Below are electronic permittivity, static permittivity and density for 11 crystals that contain fluorine. The values come from PBEsol calculations run in Quantum ESPRESSO 7.5.

\begin{tabular}{lrrr}
\hline
crystal & electronic relative permittivity & static relative permittivity & density (g/cm³) \\
\hline
PbF2 (rutile) & 3.12 & 17 & 6.689 \\
CsPbF3 (R3c) & 3.02 & 16 & 6.078 \\
NaAuF4 (I4/mcm) & 2.55 & 5 & 5.880 \\
Cs2MgZnF6 (Fm-3m) & 2.64 & 8 & 5.319 \\
KAlAgF5 (Pmmm) & 2.19 & 10 & 3.715 \\
RbAsF6 (R-3) & 2.03 & 6 & 3.622 \\
SrCa3F8 (Pm-3m) & 2.31 & 8 & 3.577 \\
CsNaBeF4 (P6\_3) & 1.93 & 6 & 3.206 \\
AlF3 (ReO3 type) & 1.92 & 5 & 2.955 \\
NaBF4 (Cmcm) & 1.78 & 5 & 2.524 \\
MgF2 (P3\_121) & 1.52 & 3 & 1.578 \\
\hline
\end{tabular}

PbF2 has the highest density in the table, 6.689 g/cm³. MgF2 has the lowest, 1.578 g/cm³. Sorting by density brings out a trend. A higher density generally means a higher electronic permittivity. Against the trend, NaAuF4 has a higher density than Cs2MgZnF6, 5.880 g/cm³ against 5.319 g/cm³, and an electronic permittivity that is lower, 2.55 against 2.64.